Below are 10 single layers. We calculated their mean nearest-neighbour distance and electron affinity with r2SCAN, using GPAW 26.7.0.

| crystal | mean nearest-neighbour distance (Å) | electron affinity (eV) |
|---|---|---|
| ZrPbBr6 | 2.690 | 4.2 |
| ZrI2 | 2.947 | 3.8 |
| Bi | 3.019 | 3.5 |
| PtSnTe4 | 2.740 | 4.8 |
| ZrSnS4 | 2.559 | 6.3 |
| MnBi2Se4 | 2.799 | 4.5 |
| MgGeBr6 | 2.520 | 5.5 |
| InTe | 2.816 | 3.7 |
| CdSnTeSe | 2.693 | 3.7 |
| HgGeBr6 | 2.542 | 5.4 |

Crystals with a larger electron affinity tend to have a smaller mean nearest-neighbour distance. Not all crystals follow it. PtSnTe4 has a larger electron affinity than ZrPbBr6, 4.8 eV versus 4.2 eV. Its mean nearest-neighbour distance, however, is larger: 2.740 Å versus 2.690 Å.